**Numerical experiment: band gap and effective electron mass of crystals that contain hydrogen**

In this experiment 7 crystals that contain hydrogen were calculated with LDA in SIESTA 5.4.2, and their band gap and effective electron mass are set out below. Geometries were taken from a prior relaxation with r2SCAN. The mean atomic mass is not a calculated result. It follows directly from the chemical formula. Calculations such as these leave open whether all of the crystals can be produced. Some exist only on paper.

| crystal | band gap (eV) | mean atomic mass (u) | electron mass (mₑ) |
|---|---|---|---|
| ZnH8Br2N4 (C2/m) | 4.286 | 19 | 0.6 |
| GaInH6N2F6 (Cm) | 4.661 | 21 | 0.6 |
| TaNbH2O6 (R-3) | 2.018 | 37 | 0.5 |
| AlHO2 (Pmn2_1) | 6.026 | 15 | 0.4 |
| MgHCl (P6_3/mmc) | 2.650 | 20 | 0.4 |
| GaHO2 (Pmn2_1) | 3.272 | 26 | 0.3 |
| InHO2 (Pmn2_1) | 1.843 | 37 | 0.2 |

On the whole, the band gap is smaller where the mean atomic mass is higher. GaInH6N2F6 and ZnH8Br2N4 do not fit the pattern. With 21 u, GaInH6N2F6 has a higher mean atomic mass than ZnH8Br2N4 with 19 u, yet the band gap of GaInH6N2F6 (4.661 eV) is larger than that of ZnH8Br2N4 (4.286 eV).

The largest band gap belongs to AlHO2 (6.026 eV) and the smallest to InHO2 (1.843 eV). Each step down the group gives a lower value of band gap: AlHO2 6.026 eV, GaHO2 3.272 eV, InHO2 1.843 eV.